Crystals that contain zinc: calculated Poisson's ratio, elastic constant C11, minimum optical phonon frequency and elastic constant C13

The table lists the Poisson's ratio, elastic constant C11, minimum optical phonon frequency and elastic constant C13 of 9 crystals that contain zinc, as calculated at the MACE-MPA-0 level with MACE.

| crystal | Poisson's ratio | C11 (GPa) | min. optical phonon at Γ (cm⁻¹) | C13 (GPa) |
|---|---|---|---|---|
| ZnHgSe2 (P3m1) | 0.343 | 65.5 | 32.06 | 31 |
| ZnAg2SiSe4 (I-4) | 0.374 | 69.7 | 21.80 | 42 |
| CaZn2SbAs (P3m1) | 0.311 | 85.3 | 54.44 | 30 |
| Zn2SeO (P3m1) | 0.393 | 88.7 | 37.54 | 47 |
| Zn3Au (P-6m2) | 0.370 | 90.3 | 55.20 | 70 |
| MgZnCdSe3 (P3m1) | 0.315 | 96.8 | 35.40 | 42 |
| TiZnN2 (I-42d) | 0.335 | 177.2 | 139.50 | 135 |
| Zn3TeO6 (R3) | 0.377 | 246.7 | 94.08 | 86 |
| Mn2ZnFeC (P4/mmm) | 0.265 | 277.7 | 137.19 | 99 |

Of all entries, TiZnN2 has the highest minimum optical phonon frequency and ZnAg2SiSe4 the lowest, with 139.50 cm⁻¹ and 21.80 cm⁻¹ respectively. Where the elastic constant C11 is higher, the minimum optical phonon frequency is mostly higher too. Not every pair fits. For MgZnCdSe3 the elastic constant C11 is 96.8 GPa and the minimum optical phonon frequency is 35.40 cm⁻¹. For CaZn2SbAs they are 85.3 GPa and 54.44 cm⁻¹. The minimum optical phonon frequency of MgZnCdSe3 is lower, although its elastic constant C11 is higher. The mean minimum optical phonon frequency is 31.70 cm⁻¹ for the 4 crystals that contain selenium and 96.08 cm⁻¹ for those that do not. No conclusion on whether each of these crystals can be made is drawn from calculations of this kind. Some exist only on paper.